Table of volume per atom, elastic constant C11 and elastic constant C33 for crystals that contain aluminium

Each row is one of 11 crystals that contain aluminium. The columns hold volume per atom, elastic constant C11 and elastic constant C33. The values come from EAM calculations run in LAMMPS.

```
crystal   structure  volume per atom (Å³)  C11 (GPa)  C33 (GPa)
AlCu2Pt       I-4m2                 13.15      161.3     138.99
AlCuPt2        P3m1                 14.27      264.9     195.28
Al5Ni          R-3c                 14.56      148.2     197.73
AlCu2Ag        R-3m                 14.61      136.1     125.65
AlPd7        I4/mmm                 14.94      205.6     202.81
Al5Ni        P4/mmm                 15.78      134.0      93.81
Al2CuAg2        R3m                 15.96      163.0     154.27
Ti2AlCu        P3m1                 16.33      137.7     139.63
Al7Ag          R-3m                 16.62      123.0     123.72
TaAl10W        P312                 16.85      109.7     106.44
TiAl2Ag         R3m                 17.14      128.2     118.81
```

Where the elastic constant C11 is higher, the volume per atom is usually smaller. Al2CuAg2 and AlCu2Ag are one exception to this. The elastic constant C11 of Al2CuAg2 is higher (163.0 GPa against 136.1 GPa). Its volume per atom is larger (15.96 Å³ against 14.61 Å³).